**A table of films that contain aluminium with their work function and density of states near the Fermi level**

We list below the work function and density of states near the Fermi level of 11 films that contain aluminium. None of these numbers is measured: all come from LDA calculations run in GPAW 26.7.0. The crystal structures used here had been relaxed beforehand with PBEsol.

| crystal | crystal structure | film | work function (eV) | DOS within 0.2 eV of the Fermi level (states/eV per atom) |
|---|---|---|---|---|
| MgAl2Si2(11-20) | P-3m1 | 8.1 Å | 4.435 | 0.13 |
| Al2Ni(100) | – | 8 Å, Al at the surface | 4.763 | 0.32 |
| AlPt(110) | – | 9 Å, Al at the surface | 4.944 | 0.39 |
| Al4CuPt(101) | P4/mmm | 10.1 Å | 4.272 | 0.40 |
| Al6Ag(11-20) | R-3 | 11.3 Å | 4.321 | 0.41 |
| AlBAsN(010) | Cm | 3.9 Å | 4.333 | 0.43 |
| AlCu6Sn(0001) | – | 8 Å, Al at the surface | 5.002 | 0.47 |
| AlInPt2(110) | – | 9 Å, In at the surface | 4.312 | 0.47 |
| AlNi3Si2(100) | – | 8 Å, Al at the surface | 4.324 | 0.54 |
| TiAl(11-20) | WC type | 8.5 Å | 3.617 | 0.92 |
| AlCo2Pt(110) | – | 8 Å, Pt at the surface | 5.576 | 1.27 |

For these crystals, the work function does not rise or fall in any regular way with the density of states near the Fermi level. The work function is largest for AlCo2Pt(110), at 5.576 eV, and smallest for TiAl(11-20), at 3.617 eV.